Below are the density and volume per atom for 11 crystals of three elements. I computed every value with PBEsol in SIESTA 5.4.2.

| crystal | structure | density (g/cm³) | volume per atom (Å³) |
|---|---|---|---|
| Ta2CuRu | Cmmm | 14.49 | 15.082 |
| MnFeTe2 | P-3m1 | 8.01 | 18.968 |
| MgCd4O5 | R-3m | 7.45 | 12.340 |
| Sn2PbTe3 | P-3m1 | 7.08 | 32.365 |
| LaInO3 | cubic perovskite | 7.05 | 14.217 |
| Sn7Se5S2 | R-3m | 5.83 | 26.255 |
| Ga2InAs3 | Imm2 | 5.34 | 24.807 |
| MgSn3O4 | P-1 | 5.28 | 17.470 |
| SiGe3Sn4 | Pm | 5.23 | 28.627 |
| Mg2ZnO3 | I4/mmm | 4.68 | 9.572 |
| RbZn2Al2 | I4/mmm | 3.98 | 22.534 |

Sorting by the density does not bring the volume per atom into any recognisable order. The density follows from two numbers, the mean atomic mass in u and the volume per atom in Å³. Dividing the first by the second and multiplying by 1.6605 gives g/cm³. Taking only the 4 crystals that contain oxygen, I get a mean volume per atom of 13.400 Å³. The others give 24.091 Å³.